**Crystals that contain nitrogen and their calculated static permittivity, elastic constant C12 and minimum direct gap**

The table lists the static permittivity, elastic constant C12 and minimum direct gap of 14 crystals that contain nitrogen, as calculated with PBE in VASP.

| crystal | structure | static relative permittivity | C12 (GPa) | minimum direct gap (eV) |
|---|---|---|---|---|
| BN | wurtzite | 6.9 | 129 | 8.224 |
| Si3N4 | I-43d | 9.4 | 192 | 4.213 |
| ScAlGa2N4 | P-42m | 11.2 | 136 | 2.729 |
| Ga3AlN4 | P3m1 | 10.3 | 116 | 2.143 |
| HfSi5N8 | R-3m | 21.4 | 134 | 1.887 |
| Mg2SiSnN4 | I-4 | 9.6 | 96 | 2.325 |
| Sr2NF | R-3m | 25.5 | 32 | 1.569 |
| GaAl3N4 | P-43m | 9.1 | 145 | 3.318 |
| YAl2InN4 | P-42m | 11.4 | 120 | 1.762 |
| AlGaB2N4 | P3m1 | 10.9 | 162 | 3.651 |
| Mg4TiN4 | P-43m | 15.5 | 69 | 2.616 |
| Al2Ga3InN6 | P-4m2 | 10.9 | 48 | 1.373 |
| Si3N4 | P6_3/m | 8.1 | 182 | 4.446 |
| B2PN | R3m | 9.7 | 99 | 1.351 |

- The elastic constant C12 is mostly higher where the minimum direct gap is larger.
- An exception is formed by Mg4TiN4 and YAl2InN4: the minimum direct gap of Mg4TiN4 (2.616 eV) is larger than that of YAl2InN4 (1.762 eV), yet its elastic constant C12 (69 GPa) is lower than that of YAl2InN4 (120 GPa).
- A further exception is given by BN and GaAl3N4. The minimum direct gap of BN (8.224 eV) is larger than that of GaAl3N4 (3.318 eV), yet the elastic constant C12 of BN (129 GPa) is lower than that of GaAl3N4 (145 GPa).
- The elastic constant C12 ranges from 32 GPa for Sr2NF to 192 GPa for Si3N4 (I-43d).

Some of these crystals exist only on paper, and calculations of this kind do not show whether all of them can be made.